### Nitrogen-doped crystals: maximum atomic spin moment and maximum gap near the Fermi level

For 7 nitrogen-doped crystals, we collect here the maximum atomic spin moment and maximum gap near the Fermi level as obtained from HSEsol calculations carried out in VASP. All calculations start from crystal structures that were first relaxed with PBEsol.

<table>
<tr><th>crystal</th><th>crystal structure</th><th>defect</th><th>max. spin moment of an atom (μB)</th><th>max. gap near the Fermi level (eV)</th></tr>
<tr><td>SiSn3O8</td><td>Cmmm</td><td>N-doped, cell of 24 atoms</td><td>0.6</td><td>3.043</td></tr>
<tr><td>Pt3Se5S</td><td>–</td><td>N-doped, sheet, cell of 36 atoms</td><td>0.6</td><td>1.926</td></tr>
<tr><td>Y3ScO6</td><td>P3m1</td><td>N-doped, cell of 30 atoms</td><td>0.5</td><td>2.737</td></tr>
<tr><td>MgO</td><td>rock salt</td><td>N-doped, cell of 32 atoms</td><td>0.5</td><td>5.016</td></tr>
<tr><td>MgZnO2</td><td>R-3m</td><td>N-doped, +2.4% biaxial strain in the (0001) plane, cell of 28 atoms</td><td>0.5</td><td>2.012</td></tr>
<tr><td>Mg3ZnO4</td><td>R-3m</td><td>N-doped, cell of 32 atoms</td><td>0.5</td><td>3.376</td></tr>
<tr><td>CsY2AsC</td><td>P4mm</td><td>N-doped, cell of 30 atoms</td><td>0.1</td><td>0.741</td></tr>
</table>

Within this table, the maximum gap near the Fermi level and the maximum atomic spin moment show no clear relation to each other. Averaged over the 3 crystals that contain magnesium, the maximum gap near the Fermi level is 3.468 eV, while the remaining crystals average 2.112 eV. The largest maximum gap near the Fermi level in the table belongs to N-doped MgO (5.016 eV), and the smallest to N-doped CsY2AsC (0.741 eV).